For 10 crystals that contain hafnium, the formation energies were calculated with optB88-vdW using CP2K, and the results are collected in the table. The column for mean atomic mass was filled in from the formulas, not from the calculations.

```
crystal       structure  formation energy (eV/atom)  mean atomic mass (u)
HfN           rock salt                       -2.10                  96.2
HfSe2         CdI2 type                       -1.43                 112.1
Hf4TeSe7             Cm                       -1.39                 116.2
HfTeSe             P3m1                       -1.15                 128.4
HfPtS4             P2/m                       -1.11                  83.6
Zr3HfC4            Cmmm                       -1.07                  62.5
HfSn2Se3S3           Cm                       -0.74                  83.2
HfPt2TeSe3S2         Cm                       -0.73                 110.8
HfW3Te2Se6        P-6m2                       -0.52                 121.6
Hf6GeSnC6           R3m                       -0.25                  95.3
```

The formation energy ranged from -2.10 eV/atom for HfN to -0.25 eV/atom for Hf6GeSnC6, so these two crystals had the lowest and the highest formation energy in the set. The values did not reveal any clear link between the formation energy and the mean atomic mass. For HfSn2Se3S3 and HfPt2TeSe3S2, the formation energy was almost the same (-0.74 eV/atom and -0.73 eV/atom), while the mean atomic mass was clearly different (83.2 u and 110.8 u).